The table below gives the elastic constant C44, elastic constant C11, shear modulus and elastic constant C12 of 13 crystals of space group Pm-3m, as calculated with PET-OMAD-S in UPET 0.3.1.

```
crystal	C44 (GPa)	C11 (GPa)	shear modulus (GPa)	C12 (GPa)
ZrW3N4	75.4	648.6	114.56	234.38
Hf4CN3	137.2	571.9	170.11	104.33
SrB6	82.0	388.1	116.20	3.86
Ti3AlB	67.5	293.5	85.92	48.09
Ti3InGe	6.9	232.7	27.98	28.39
Ti3InN	47.7	205.8	46.26	117.47
Lu3PbC	51.5	188.5	60.05	37.36
Sc3AlO	70.2	183.4	67.80	54.51
S	12.7	133.8	19.60	61.75
Ca3GeS	16.7	112.0	27.51	2.93
Se	9.2	107.0	13.45	60.69
Ca3SnS	19.6	105.1	28.20	9.82
Na3SI	8.0	47.9	11.77	6.68
```

The shear modulus and the elastic constant C44 broadly rise together: the crystals with a higher shear modulus mostly have a higher elastic constant C44. This does not hold for Ti3InGe and S. The shear modulus of Ti3InGe is higher (27.98 GPa against 19.60 GPa), but its elastic constant C44 is lower, at 6.9 GPa against 12.7 GPa. The shear modulus is highest for Hf4CN3 (170.11 GPa) and lowest for Na3SI (11.77 GPa). Averaged over the 3 crystals that contain nitrogen, the shear modulus comes to 110.31 GPa. The other crystals give a mean of 45.85 GPa.